**Volume per atom and density of crystals that contain platinum**

The table below lists the volume per atom and density of 16 crystals that contain platinum, as calculated with PBE in VASP.

```json
[
  {"crystal": "FePt", "structure": "P4/mmm", "volume per atom (Å³)": 14.00, "density (g/cm³)": 14.88},
  {"crystal": "Cu3AgPd4Pt2Ir2", "structure": "Cm", "volume per atom (Å³)": 14.62, "density (g/cm³)": 14.19},
  {"crystal": "Pt2Rh", "structure": "cubic Laves", "volume per atom (Å³)": 16.40, "density (g/cm³)": 16.64},
  {"crystal": "Pt3Br", "structure": "I4/mmm", "volume per atom (Å³)": 17.05, "density (g/cm³)": 16.20},
  {"crystal": "Pt2Ir", "structure": "F-43m", "volume per atom (Å³)": 18.08, "density (g/cm³)": 17.83},
  {"crystal": "Pt3Te", "structure": "Im-3m", "volume per atom (Å³)": 19.37, "density (g/cm³)": 15.28},
  {"crystal": "PdPtSe2", "structure": "P-6m2", "volume per atom (Å³)": 21.65, "density (g/cm³)": 8.81},
  {"crystal": "PtRuSe3", "structure": "cubic perovskite", "volume per atom (Å³)": 21.96, "density (g/cm³)": 8.06},
  {"crystal": "Au2PtSe4", "structure": "Cmmm", "volume per atom (Å³)": 23.51, "density (g/cm³)": 9.13},
  {"crystal": "PtTe2", "structure": "P6/mmm", "volume per atom (Å³)": 23.65, "density (g/cm³)": 10.54},
  {"crystal": "Au2PtSe4", "structure": "P-6m2", "volume per atom (Å³)": 26.08, "density (g/cm³)": 8.23},
  {"crystal": "PtSe2", "structure": "P-1", "volume per atom (Å³)": 26.41, "density (g/cm³)": 7.40},
  {"crystal": "In2PtSe5", "structure": "P3m1", "volume per atom (Å³)": 26.87, "density (g/cm³)": 6.33},
  {"crystal": "PtSeS4", "structure": "I-42m", "volume per atom (Å³)": 27.76, "density (g/cm³)": 4.01},
  {"crystal": "Ga2PtS4", "structure": "P-62m", "volume per atom (Å³)": 29.25, "density (g/cm³)": 3.75},
  {"crystal": "BePtBr6", "structure": "Fm-3m", "volume per atom (Å³)": 31.28, "density (g/cm³)": 4.54}
]
```

The density and the volume per atom tend to move in opposite directions: where the density is higher, the volume per atom is mostly smaller. The tendency does not hold for Pt2Ir and FePt. With a density of 17.83 g/cm³, Pt2Ir exceeds FePt (14.88 g/cm³) in this respect, but its volume per atom of 18.08 Å³ is larger than that of FePt, which is 14.00 Å³. The higher density of Pt2Ir compared with FePt comes from its mean atomic mass, 194.13 u as opposed to 125.46 u, which more than offsets its larger volume per atom. Of all entries, the volume per atom is largest for BePtBr6 and smallest for FePt, the values being 31.28 Å³ and 14.00 Å³ respectively.